Using the unnamed code, I obtained the mean nearest-neighbour distance, formation energy and density of 7 crystals that contain silver at the r2SCAN+D3(BJ)-ATM level. These calculated values are listed in the table.

```json
[
  {"crystal": "Th2Ag", "structure": "I4/mcm", "mean nearest-neighbour distance (Å)": 3.10, "formation energy (eV/atom)": -0.0667, "density (g/cm³)": 11.449},
  {"crystal": "InCu2Ag", "structure": "P-6m2", "mean nearest-neighbour distance (Å)": 2.52, "formation energy (eV/atom)": 0.2221, "density (g/cm³)": 8.299},
  {"crystal": "Ag3AsS4", "structure": "Pmn2_1", "mean nearest-neighbour distance (Å)": 2.31, "formation energy (eV/atom)": -0.1997, "density (g/cm³)": 4.978},
  {"crystal": "In2Cd3Ag3", "structure": "Fmmm", "mean nearest-neighbour distance (Å)": 3.02, "formation energy (eV/atom)": 0.0052, "density (g/cm³)": 9.318},
  {"crystal": "LaAgTeO", "structure": "P3m1", "mean nearest-neighbour distance (Å)": 2.45, "formation energy (eV/atom)": -1.6543, "density (g/cm³)": 6.302},
  {"crystal": "LaAgSO", "structure": "P3m1", "mean nearest-neighbour distance (Å)": 2.41, "formation energy (eV/atom)": -1.9500, "density (g/cm³)": 5.580},
  {"crystal": "AlGaAg2O4", "structure": "R-3m", "mean nearest-neighbour distance (Å)": 1.99, "formation energy (eV/atom)": -1.8131, "density (g/cm³)": 6.851}
]
```

Crystals with a higher formation energy tend to have a larger mean nearest-neighbour distance as well, although the trend is not strict. The trend breaks down for InCu2Ag relative to Th2Ag. Its formation energy is higher, at 0.2221 eV/atom against -0.0667 eV/atom, but its mean nearest-neighbour distance is smaller, at 2.52 Å against 3.10 Å. The 3 crystals that contain oxygen have a mean formation energy of -1.8058 eV/atom, compared with -0.0098 eV/atom for the remaining ones. The calculated formation energy is lowest for LaAgSO, with -1.9500 eV/atom, and highest for InCu2Ag, with 0.2221 eV/atom.